# Table of volume per atom, density and band gap for crystals that contain sulfur

The table lists the volume per atom, density and band gap of 20 crystals that contain sulfur, as calculated with PBE+D4 in VASP 6.6.1. No calculation is involved in the mean atomic mass, which is given by the formula of each crystal.

```json
[
  {"crystal": "Hg3SeS2", "structure": "C2", "volume per atom (Å³)": 24.579, "mean atomic mass (u)": 124, "density (g/cm³)": 8.39, "band gap (eV)": 0.89},
  {"crystal": "HgS", "structure": "P3_221", "volume per atom (Å³)": 23.837, "mean atomic mass (u)": 116, "density (g/cm³)": 8.10, "band gap (eV)": 1.22},
  {"crystal": "CuHgTeS", "structure": "P3m1", "volume per atom (Å³)": 24.914, "mean atomic mass (u)": 106, "density (g/cm³)": 7.06, "band gap (eV)": 0.00},
  {"crystal": "CdHgTeS", "structure": "P3m1", "volume per atom (Å³)": 30.167, "mean atomic mass (u)": 118, "density (g/cm³)": 6.50, "band gap (eV)": 0.00},
  {"crystal": "ZnHgS2", "structure": "P3m1", "volume per atom (Å³)": 22.520, "mean atomic mass (u)": 83, "density (g/cm³)": 6.08, "band gap (eV)": 0.45},
  {"crystal": "CdS", "structure": "WC type", "volume per atom (Å³)": 20.653, "mean atomic mass (u)": 72, "density (g/cm³)": 5.81, "band gap (eV)": 0.00},
  {"crystal": "MgHgS2", "structure": "P3m1", "volume per atom (Å³)": 24.122, "mean atomic mass (u)": 72, "density (g/cm³)": 4.97, "band gap (eV)": 0.84},
  {"crystal": "CdS", "structure": "zinc blende", "volume per atom (Å³)": 25.147, "mean atomic mass (u)": 72, "density (g/cm³)": 4.77, "band gap (eV)": 1.12},
  {"crystal": "CdZnS2", "structure": "P3m1", "volume per atom (Å³)": 22.243, "mean atomic mass (u)": 60, "density (g/cm³)": 4.51, "band gap (eV)": 1.40},
  {"crystal": "Al5AuS8", "structure": "F-43m", "volume per atom (Å³)": 18.116, "mean atomic mass (u)": 42, "density (g/cm³)": 3.85, "band gap (eV)": 1.16},
  {"crystal": "MgCdS2", "structure": "P3m1", "volume per atom (Å³)": 23.727, "mean atomic mass (u)": 50, "density (g/cm³)": 3.51, "band gap (eV)": 2.01},
  {"crystal": "Al5CuS8", "structure": "F-43m", "volume per atom (Å³)": 17.346, "mean atomic mass (u)": 32, "density (g/cm³)": 3.11, "band gap (eV)": 1.51},
  {"crystal": "Al2SeS", "structure": "P-3m1", "volume per atom (Å³)": 22.888, "mean atomic mass (u)": 41, "density (g/cm³)": 2.99, "band gap (eV)": 1.21},
  {"crystal": "Al2SeS", "structure": "P6_3mc", "volume per atom (Å³)": 22.897, "mean atomic mass (u)": 41, "density (g/cm³)": 2.99, "band gap (eV)": 1.21},
  {"crystal": "Rb2S", "structure": "antifluorite", "volume per atom (Å³)": 39.123, "mean atomic mass (u)": 68, "density (g/cm³)": 2.87, "band gap (eV)": 2.01},
  {"crystal": "Na6S2ClO8F", "structure": "Fm-3m", "volume per atom (Å³)": 14.299, "mean atomic mass (u)": 21, "density (g/cm³)": 2.48, "band gap (eV)": 4.89},
  {"crystal": "BeS", "structure": "zinc blende", "volume per atom (Å³)": 14.067, "mean atomic mass (u)": 21, "density (g/cm³)": 2.42, "band gap (eV)": 3.08},
  {"crystal": "Na2S", "structure": "P6_3/mmc", "volume per atom (Å³)": 20.030, "mean atomic mass (u)": 26, "density (g/cm³)": 2.16, "band gap (eV)": 1.77},
  {"crystal": "Na2S", "structure": "Pnma", "volume per atom (Å³)": 21.062, "mean atomic mass (u)": 26, "density (g/cm³)": 2.05, "band gap (eV)": 2.24},
  {"crystal": "Na2S", "structure": "antifluorite", "volume per atom (Å³)": 22.970, "mean atomic mass (u)": 26, "density (g/cm³)": 1.88, "band gap (eV)": 2.53}
]
```

With 39.123 Å³, the volume per atom of Rb2S is the largest in the table. That of BeS, 14.067 Å³, is the smallest. Crystals with a higher mean atomic mass tend to have a larger volume per atom as well. One departure is seen for HgS, whose mean atomic mass of 116 u is higher than the 68 u of Rb2S, while its volume per atom of 23.837 Å³ is smaller than the 39.123 Å³ of Rb2S.